Using GPAW with PBE, we calculated the surface energy, minimum direct gap, mean nearest-neighbour distance and electron affinity of 9 films that contain zirconium. The results are tabulated here.

| crystal | crystal structure | film | surface energy (J/m²) | minimum direct gap (eV) | mean nearest-neighbour distance (Å) | electron affinity (eV) |
|---|---|---|---|---|---|---|
| ZrTiS4(010) | P2_1/m | 7.5 Å | 0.449 | 1.12 | 2.336 | 5.38 |
| ZrHf3O8(010) | Cmmm | 6.9 Å | 0.765 | 3.79 | 2.003 | 3.67 |
| ZrO2(010) | P2_1/c | 7.9 Å | 2.191 | 2.04 | 2.021 | 1.65 |
| ZrGeO4(001) | I4_1/a | 10.7 Å | 0.848 | 3.66 | 1.857 | 3.87 |
| ZrCoBi(110) | half-Heusler | 4.4 Å | 1.314 | 0.43 | 2.444 | 3.71 |
| ZrHf2TiO8(010) | Cmm2 | 6.8 Å | 0.587 | 3.64 | 1.960 | 3.87 |
| ZrHfO4(010) | Pc | 10.6 Å | 1.128 | 3.97 | 2.021 | 3.08 |
| ZrTiO4(100) | P2_1 | 9.9 Å | 1.121 | 2.62 | 1.950 | 4.66 |
| ZrHfSe4(010) | P2_1/m | 4.0 Å | 0.254 | 1.57 | 2.543 | 4.42 |

Where the electron affinity is larger, the surface energy is usually lower. For ZrTiO4(100) and ZrHf2TiO8(010), the trend is reversed: 4.66 eV against 3.87 eV in electron affinity, but 1.121 J/m² against 0.587 J/m² in surface energy, so the surface energy of ZrTiO4(100) is higher. Crystals that contain titanium (3 in total) have a mean electron affinity of 4.64 eV, against 3.40 eV for the others. With 5.38 eV, the electron affinity of ZrTiS4(010) is the largest in the set. At the other end, ZrO2(010) has 1.65 eV.